I ran PBE+D3(BJ) calculations in VASP 6.6.1 for 6 point defects in crystals that contain selenium. The table gives their maximum atomic spin moment and maximum gap near the Fermi level.

| crystal | crystal structure | defect | max. spin moment of an atom (μB) | max. gap near the Fermi level (eV) |
|---|---|---|---|---|
| WMoSeS3 | Cm | Mo vacancy, cell of 35 atoms | 0.0 | 0.66 |
| Ga4Se3S | P3m1 | Fe-doped, cell of 48 atoms | 2.8 | 0.20 |
| SbSeI | Pnma | Se-on-I antisite, cell of 24 atoms | 0.3 | 1.04 |
| Sn2SeS3 | P3m1 | N-doped, cell of 24 atoms | 0.5 | 0.34 |
| NbSeSBr2 | C2/m | P-doped, cell of 30 atoms | 0.3 | 0.45 |
| TiSn3Se4S4 | P3m1 | Se vacancy (site 3 of 4), cell of 47 atoms | 0.5 | 0.32 |

Crystals with a larger maximum atomic spin moment mostly have a smaller maximum gap near the Fermi level. It is a tendency, not a strict rule. The Se-on-I antisite in SbSeI and the Mo vacancy in WMoSeS3 go against this. The Se-on-I antisite in SbSeI has the larger maximum atomic spin moment, 0.3 μB against 0.0 μB. Yet its maximum gap near the Fermi level is larger, 1.04 eV against 0.66 eV. For maximum gap near the Fermi level, the Se-on-I antisite in SbSeI is at the top with 1.04 eV. Fe-doped Ga4Se3S is at the bottom with 0.20 eV.